### Table of refractive index and elastic constant C11 for crystals of space group R3

We calculated refractive index and elastic constant C11 for 10 crystals of space group R3. The method was LDA. The program was VASP. The results are listed below.

```
crystal     long-wavelength refractive index  C11 (GPa)
SnPbBi2O6                               2.62     169.80
LaScAlBiO6                              2.38     302.96
AlIn3O6                                 2.11     342.66
MgHf2ZnO6                               2.08     322.88
ScAlBi2O6                               2.51     272.59
AlGa2InO6                               2.04     390.41
MgZnSn2O6                               2.05     312.78
MgZnSi2O6                               1.85     461.09
Li2NbBiO6                               2.37     173.29
MgZnGe2O6                               1.98     382.56
```

The elastic constant C11 ranges from 169.80 GPa for SnPbBi2O6 to 461.09 GPa for MgZnSi2O6. Crystals with a higher elastic constant C11 mostly have a lower refractive index. Compare AlIn3O6 with MgZnSn2O6. The elastic constant C11 of AlIn3O6, 342.66 GPa, is higher than the 312.78 GPa of MgZnSn2O6. The refractive index of AlIn3O6, 2.11, is higher than the 2.05 of MgZnSn2O6. This goes against the tendency. The series MgZnSi2O6 461.09 GPa, MgZnGe2O6 382.56 GPa, MgZnSn2O6 312.78 GPa replaces one element by the next one down its group. Each step lowers the elastic constant C11.